All values in the table below are results of calculations with PBEsol in Quantum ESPRESSO. They give the work function, density of states near the Fermi level and surface energy of 10 films that contain niobium.

| crystal | crystal structure | film | work function (eV) | DOS within 0.2 eV of the Fermi level (states/eV per atom) | surface energy (J/m²) |
|---|---|---|---|---|---|
| TaNbAsP(010) | Imm2 | 8.5 Å | 4.683 | 0.712 | 2.83 |
| Nb2AlC(11-20) | P6_3/mmc | 7.7 Å | 3.629 | 0.634 | 2.90 |
| HfNb2CN2(001) | Immm | 4.7 Å | 3.681 | 0.504 | 2.56 |
| NbSbF(11-20) | R3m | 7.6 Å | 4.833 | 0.625 | 0.44 |
| Ba2TiNbS6(10-10) | P-3m1 | 5.8 Å | 3.736 | 0.102 | 0.31 |
| TaNbN(11-20) | P3m1 | 4.6 Å | 3.586 | 0.753 | 2.91 |
| NbWSi4(001) | I4_1/amd | 8.0 Å | 4.340 | 0.440 | 2.38 |
| Ta2NbN3(10-10) | P-62c | 4.5 Å | 4.421 | 0.904 | 3.54 |
| NbMnO4(100) | I-4m2 | 5.8 Å | 5.790 | 0.142 | 0.73 |
| Nb2CN(11-20) | P3m1 | 4.9 Å | 4.016 | 0.367 | 1.58 |

The surface energy and the density of states near the Fermi level tend to rise together across the table. A counterexample is provided by NbWSi4(001) and NbSbF(11-20). The surface energy is 2.38 J/m² for NbWSi4(001) and 0.44 J/m² for NbSbF(11-20), so that of NbWSi4(001) is higher. The density of states near the Fermi level is 0.440 states/eV per atom for NbWSi4(001) and 0.625 states/eV per atom for NbSbF(11-20), so that of NbWSi4(001) is lower. The highest density of states near the Fermi level in the table belongs to Ta2NbN3(10-10), with 0.904 states/eV per atom, and the lowest to Ba2TiNbS6(10-10), with 0.102 states/eV per atom.